### Point defects in crystals that contain aluminium, calculated change in volume per atom and distance to the site's neighbours

We calculated change in volume per atom and distance to the site's neighbours for 9 point defects in crystals that contain aluminium with PBE+D3(BJ). The unnamed code was used for all runs. The results are listed below.

```
crystal,crystal structure,defect,change in volume (%),mean distance to neighbours (Å)
Al2Ga2Se3S,P3m1,"Bi-doped, cell of 48 atoms",1.265,2.736
Al3Ga5Se8,P3m1,8.33% Cd,0.086,2.606
Al4Se3S,P3m1,25% As,0.558,2.412
Al2SeS,P-6m2,"As-doped, cell of 72 atoms",0.009,2.415
AlBPN,P-6m2,"Pb-doped, cell of 36 atoms",0.958,2.104
AlB2PN2,Cm,5% O,-1.758,1.417
Al2PN,R3m,6.25% O,0.684,2.231
Al8Se5S3,Pm,"Sn-doped, cell of 32 atoms",-0.275,2.642
Al8Se7S,Cm,"Si-doped, cell of 32 atoms",-1.231,2.416
```

Of all crystals listed, Bi-doped Al2Ga2Se3S has the largest change in volume per atom (1.265 %) and AlB2PN2 with 5% O the smallest (-1.758 %). Knowing the change in volume per atom of a crystal here says little about its distance to the site's neighbours.